Computed outward shift of the neighbours and maximum shift of a host atom across aluminium vacancies in crystals that contain nitrogen

The table below lists the outward shift of the neighbours and maximum shift of a host atom of 8 aluminium vacancies in crystals that contain nitrogen, all calculated with PET-OMat-S+D3(BJ) in UPET.

| crystal | crystal structure | defect | mean outward shift of neighbours (Å) | max. shift of a host atom (Å) |
|---|---|---|---|---|
| ScAlInN3 | P3m1 | Al vacancy, cell of 23 atoms | 0.14 | 0.161 |
| Al2GaN3 | P3m1 | Al vacancy (site 1 of 4), cell of 47 atoms | 0.18 | 0.198 |
| ZnAl6SiN8 | Pm | Al vacancy (site 1 of 4), cell of 31 atoms | 0.17 | 0.211 |
| Al2Ga3InN6 | Cm | Al vacancy (site 1 of 2), cell of 35 atoms | 0.19 | 0.297 |
| AlGa2N3 | P3m1 | Al vacancy (site 2 of 2), cell of 35 atoms | 0.26 | 0.299 |
| Al3GaIn2N6 | Cm | Al vacancy (site 2 of 3), cell of 35 atoms | 0.27 | 0.305 |
| AlGaIn2N4 | P3m1 | Al vacancy, cell of 31 atoms | 0.23 | 0.341 |
| Al3InN4 | Cm | Al vacancy (site 1 of 3), cell of 31 atoms | 0.26 | 0.369 |

The Al vacancy in Al3InN4 tops the list for maximum shift of a host atom with 0.369 Å, while the Al vacancy in ScAlInN3 comes last with 0.161 Å. As a rule, outward shift of the neighbours and maximum shift of a host atom rise together in this table. Not every pair fits. With an outward shift of the neighbours of 0.26 Å, the Al vacancy in AlGa2N3 is ahead of the Al vacancy in AlGaIn2N4 at 0.23 Å, but its maximum shift of a host atom of 0.299 Å is smaller than the 0.341 Å of the Al vacancy in AlGaIn2N4.